### Calculated minimum direct gaps of crystals of three elements

Below are 10 crystals of three elements. Their minimum direct gaps were calculated with PBE0. The program was the unnamed code. Before these calculations, all structures were relaxed with PBEsol. Unlike the other values, the mean atomic mass is fixed by the formula.

| crystal | structure | mean atomic mass (u) | minimum direct gap (eV) |
|---|---|---|---|
| ZrSi2O6 | C222 | 27 | 7.70 |
| KNa2Cl3 | Immm | 32 | 7.12 |
| Sr3V2O8 | R-3m | 38 | 6.24 |
| ZrHfO4 | P4/mmm | 56 | 5.77 |
| Mg2SnO4 | P-3m1 | 33 | 4.39 |
| MgZnO2 | P3m1 | 30 | 4.22 |
| KAg2Cl3 | Immm | 60 | 3.88 |
| Sc4GaN5 | R-3m | 32 | 3.18 |
| MgZnTe2 | R3m | 86 | 3.11 |
| Bi2SeO2 | I4/mmm | 106 | 2.91 |

Crystals with a higher mean atomic mass mostly have a smaller minimum direct gap. An exception is ZrHfO4. Its mean atomic mass of 56 u is higher than the 32 u of Sc4GaN5. Its minimum direct gap of 5.77 eV is larger than the 3.18 eV of Sc4GaN5. Sr3V2O8 and MgZnO2 also depart from the tendency: Sr3V2O8 has the higher mean atomic mass (38 u against 30 u), yet its minimum direct gap is larger (6.24 eV against 4.22 eV). No crystal in the table has a minimum direct gap above that of ZrSi2O6, which is 7.70 eV. No crystal has one below that of Bi2SeO2, which is 2.91 eV.